Computed mean nearest-neighbour distance, bulk modulus and transverse speed of sound for crystals of space group C2

I calculated the mean nearest-neighbour distance, bulk modulus and transverse speed of sound of 7 crystals of space group C2 with PET-OMat-S, running UPET, and set out the values in the table below. The mean atomic mass is derived from the formula of each crystal and not from the calculations.

| crystal | mean nearest-neighbour distance (Å) | bulk modulus (GPa) | transverse speed of sound (km/s) | mean atomic mass (u) |
|---|---|---|---|---|
| SiGe2SnS8 | 2.215 | 17.2 | 2.13 | 46 |
| Zr2HfO6 | 1.959 | 29.7 | 1.70 | 51 |
| Mg2Hg2Ge3PbAs8 | 2.540 | 47.4 | 1.98 | 92 |
| Ga4Ag2As2SeS3 | 2.426 | 56.6 | 2.27 | 68 |
| W2Mo4Si3 | 2.408 | 146.6 | 2.18 | 93 |
| TaNbP2 | 2.538 | 197.3 | 3.59 | 84 |
| Sc3Al2InN6 | 2.137 | 200.9 | 5.05 | 32 |

Looking down the table, I see that the crystals with a higher bulk modulus mostly show a higher transverse speed of sound too. Consider Zr2HfO6 and SiGe2SnS8. The bulk modulus is 29.7 GPa for Zr2HfO6 and 17.2 GPa for SiGe2SnS8, so Zr2HfO6 has the higher bulk modulus. Its transverse speed of sound, however, is lower: 1.70 km/s, as against 2.13 km/s. I find TaNbP2 and Sc3Al2InN6 almost equal in bulk modulus (197.3 GPa and 200.9 GPa), yet far apart in transverse speed of sound (3.59 km/s and 5.05 km/s).